Crystals of space group Cm that contain carbon: bulk modulus, shear modulus and maximum zone-centre phonon frequency without LO shift

For 11 crystals of space group Cm that contain carbon, bulk modulus, shear modulus and maximum zone-centre phonon frequency without LO shift were calculated with PET-OMat-S in UPET, and the table gives the results.

| crystal | bulk modulus (GPa) | shear modulus (GPa) | max. phonon at Γ, no LO shift (cm⁻¹) |
|---|---|---|---|
| WMo6C7 | 350 | 233 | 651 |
| Ta2VW3C6 | 329 | 195 | 652 |
| TaNbC2 | 299 | 170 | 649 |
| Ti3W3C5 | 222 | 145 | 727 |
| Ta3Si3C5 | 220 | 119 | 857 |
| Si4SnC5 | 184 | 153 | 844 |
| VSi5SnC5 | 165 | 110 | 888 |
| Si3Sn2C3 | 117 | 70 | 914 |
| Si5SnC4 | 108 | 58 | 1010 |
| Si6Ge3C | 87 | 61 | 614 |
| GePb6C5 | 69 | 42 | 492 |

In these data, maximum zone-centre phonon frequency without LO shift does not follow shear modulus in any clear way. Mean maximum zone-centre phonon frequency without LO shift: 914 cm⁻¹ for the 4 crystals that contain tin, 663 cm⁻¹ for the others.